## Computed band gaps for crystals of space group Cmc2_1

Using VASP 6.6.1 with PBEsol, the band gaps were calculated for 12 crystals of space group Cmc2_1, and the results are collected below. Prior to these calculations, all structures were relaxed using PBE. The values of mean atomic mass derive from the composition, not from the calculations.

```
crystal,band gap (eV),mean atomic mass (u)
Na2SiO3,3.760,20
Si2N2O,4.817,20
AlIn2N3,0.450,50
Si2P2O,1.411,27
TaTlO4,0.789,75
Cu2SiO3,1.281,34
Li2SiO3,5.023,15
Na2GeO3,2.880,28
NiRu3,0.000,90
MgZn2O3,1.403,34
WP2,0.000,82
SiAs2O5,3.214,32
```

- Of the crystals listed, 9 contain oxygen. Their mean band gap is 2.731 eV, while that of the others is 0.150 eV.
- As a rule, though not without exception, the crystals with a higher mean atomic mass show a smaller band gap.
- The tendency does not hold for SiAs2O5 and Si2P2O. Although SiAs2O5 has a higher mean atomic mass (32 u, against 27 u for Si2P2O), its band gap of 3.214 eV is larger than the 1.411 eV of Si2P2O.